### Ionisation energy and electron affinity of films with (110) faces

Here are 8 films with (110) faces with their ionisation energy and electron affinity. Every value comes from an RPBE calculation in GPAW. The crystal structures were relaxed beforehand with LDA, a different method from the one used here.

\begin{tabular}{lrrrr}
\hline
crystal & crystal structure & film & ionisation energy (eV) & electron affinity (eV) \\
\hline
TiO2(110) & P4\_2/mnm & 12.9 Å & 7.231 & 5.0 \\
Ta2O5(110) & Cmmm & 7.3 Å & 6.460 & 3.9 \\
InSb(110) & zinc blende & 9.1 Å & 4.312 & 3.4 \\
ScAl2GaN4(110) & – & 8 Å, Ga at the surface & 4.725 & 3.4 \\
PbTe(110) & rock salt & 4.5 Å & 4.341 & 3.2 \\
ScAlN2(110) & – & 8 Å, Sc at the surface & 3.356 & 2.0 \\
LuScAl2N4(110) & – & 8 Å, Lu at the surface & 2.155 & 1.7 \\
YScAl2N4(110) & – & 8 Å, Y at the surface & 1.688 & 1.6 \\
\hline
\end{tabular}

TiO2(110) has the largest electron affinity in the table, 5.0 eV, while YScAl2N4(110) has the smallest, 1.6 eV. On the whole, the crystals with a higher ionisation energy are also the ones with a larger electron affinity. PbTe(110) breaks this: its ionisation energy is higher than that of InSb(110), 4.341 eV against 4.312 eV, yet its electron affinity is smaller, 3.2 eV against 3.4 eV. Split the table: the 4 crystals that contain scandium average 2.2 eV in electron affinity, the remaining ones 3.9 eV.